**Lattice parameter a and density of states near the Fermi level for a set of crystals of space group P3m1 that contain sulfur**

Listed below are the lattice parameter a and density of states near the Fermi level of 10 crystals of space group P3m1 that contain sulfur, as calculated in GPAW 26.7.0 with PBE+D3(BJ).

<table>
<tr><th>crystal</th><th>a (Å)</th><th>DOS within 0.2 eV of the Fermi level (states/eV per atom)</th></tr>
<tr><td>TaReTeS3</td><td>3.3480</td><td>0.952</td></tr>
<tr><td>ZrReTeS3</td><td>3.3926</td><td>0.883</td></tr>
<tr><td>Ta2TeSe2S</td><td>3.4520</td><td>0.802</td></tr>
<tr><td>NbSeS</td><td>3.3670</td><td>0.564</td></tr>
<tr><td>Ti3Se5S</td><td>3.4591</td><td>0.303</td></tr>
<tr><td>PtTeS</td><td>3.8342</td><td>0.264</td></tr>
<tr><td>HfTeS</td><td>3.7383</td><td>0.221</td></tr>
<tr><td>VWSe3S</td><td>3.2464</td><td>0.219</td></tr>
<tr><td>TiMoSe3S</td><td>3.3242</td><td>0.206</td></tr>
<tr><td>GaAuSeS</td><td>4.0952</td><td>0.202</td></tr>
</table>

No clear connection between the density of states near the Fermi level and the lattice parameter a can be discerned in these data. TiMoSe3S and GaAuSeS have nearly the same density of states near the Fermi level (0.206 states/eV per atom and 0.202 states/eV per atom), yet their lattice parameter a differs clearly (3.3242 Å against 4.0952 Å). Of the crystals in the table, TaReTeS3 has the highest density of states near the Fermi level (0.952 states/eV per atom) and GaAuSeS the lowest (0.202 states/eV per atom).